## Films that contain vanadium: calculated density of states near the Fermi level and net spin moment per atom

The following table gives the density of states near the Fermi level and net spin moment per atom for 8 films that contain vanadium. These values come from r2SCAN calculations carried out in VASP 6.6.1. Prior to these calculations, the structures were relaxed with PBE.

\begin{tabular}{lrrrr}
\hline
crystal & crystal structure & film & DOS within 0.2 eV of the Fermi level (states/eV per atom) & net moment per atom (μB) \\
\hline
VSi2(0001) & P6\_422 & 10.6 Å & 0.4 & 0.25 \\
VNi2(010) & Immm & 5.3 Å & 1.1 & 0.59 \\
VPt3(111) & Cu3Au type & 4.5 Å & 1.1 & 0.36 \\
ZrVW2Si4(010) & – & 10 Å, V at the surface & 0.5 & 0.53 \\
VAl3(100) & I4/mmm & 5.7 Å & 0.5 & 0.22 \\
VO2(001) & P4\_2/mnm & 5.7 Å & 0.4 & 0.33 \\
VNi2S2(10-11) & – & 8 Å, V at the surface & 0.6 & 0.34 \\
TiVO4(010) & Cmmm & 13.2 Å & 0.3 & 0.17 \\
\hline
\end{tabular}

Values of the net spin moment per atom lie between 0.17 μB, for TiVO4(010), and 0.59 μB, for VNi2(010). Where the density of states near the Fermi level is higher, the net spin moment per atom is usually larger too. VAl3(100) departs from this trend. Its density of states near the Fermi level is higher than that of VO2(001) (0.5 states/eV per atom against 0.4 states/eV per atom), yet its net spin moment per atom is smaller (0.22 μB against 0.33 μB).